Substitution energy and maximum gap near the Fermi level, calculated for point defects in crystals that contain phosphorus

Using r2SCAN in VASP, the substitution energy and maximum gap near the Fermi level were calculated for 9 point defects in crystals that contain phosphorus, and the results are tabulated below.

```
crystal,crystal structure,defect,substitution energy (eV),max. gap near the Fermi level (eV)
Al2Ga4P5N,C2,"Pb-doped, cell of 36 atoms",3.06,0.499
Hg2SiGeP4,I-4,"C-doped, cell of 40 atoms",2.63,1.026
CaP,P-62m,"Pb-doped, cell of 36 atoms",2.56,0.212
Al4As3P,Amm2,"Hg-doped, cell of 64 atoms",2.45,1.569
AlGaIn2As2P2,Fmm2,"Fe-doped, cell of 32 atoms",1.94,0.269
Ga4AsP3,Amm2,"Ge-doped, cell of 32 atoms",1.88,1.303
ZnSiP2,I-42d,"Hg-doped, cell of 40 atoms",1.27,1.579
Ga4Sb2AsP,Pm,"Si-doped, cell of 32 atoms",1.22,0.383
HgP4,P2_1/c,"Si-doped, cell of 30 atoms",0.62,0.795
```

The data show no evident relation between the maximum gap near the Fermi level and the substitution energy. Defect energies are for neutral defects, with atoms exchanged with the pure elements.